Computed gap between filled and empty levels and change in volume per atom across point defects in crystals that contain nitrogen

This table holds calculated gap between filled and empty levels and change in volume per atom for 16 point defects in crystals that contain nitrogen. The method was HSE06, and the program was VASP 6.6.1.

| crystal | crystal structure | defect | gap between filled and empty levels (eV) | change in volume (%) |
|---|---|---|---|---|
| Hf3N4 | I-43d | Y-doped, cell of 28 atoms | 0.000 | 1.7 |
| GeN2 | Pa-3 | Ga-doped, cell of 24 atoms | 0.000 | 1.1 |
| LuYN2 | P-3m1 | 5.56% S | 0.000 | 2.1 |
| PtN2 | Pa-3 | Ir-doped, cell of 24 atoms | 0.000 | 0.4 |
| Al6C3N2 | R-3m | P-doped, cell of 44 atoms | 0.000 | 2.6 |
| Mg3BN3 | P6_3/mmc | Se-doped, cell of 56 atoms | 0.000 | 3.9 |
| Si3N4 | Fd-3m | 16.7% Sb | 0.000 | 11.1 |
| Sc2GaIn2N5 | R3m | 6.67% C | 0.000 | 0.8 |
| Ti4AlN3 | P6_3/mmc | 4.17% C | 0.000 | 0.2 |
| GaN | rock salt | 12.5% Co | 1.500 | -2.3 |
| Si2N2O | Cmc2_1 | 25% Ru | 2.359 | 6.4 |
| CuCSN | R3m | Te-doped, cell of 32 atoms | 3.189 | 4.3 |
| AgCSN | Pnnm | 25% Se | 3.271 | 3.0 |
| SiC2N4 | Pn-3m | Ge-doped, cell of 56 atoms | 4.152 | 0.1 |
| Mg2PN3 | Cmc2_1 | 25% As | 4.809 | 2.8 |
| BN | zinc blende | In-doped, cell of 54 atoms | 5.339 | 5.2 |

Top of the range in change in volume per atom: Si3N4 with 16.7% Sb, 11.1 %. Bottom: GaN with 12.5% Co, -2.3 %. The change in volume per atom gives no useful guide to the gap between filled and empty levels for these crystals. The 3 crystals that contain silicon have a mean change in volume per atom of 5.9 %. The rest average 2.0 %.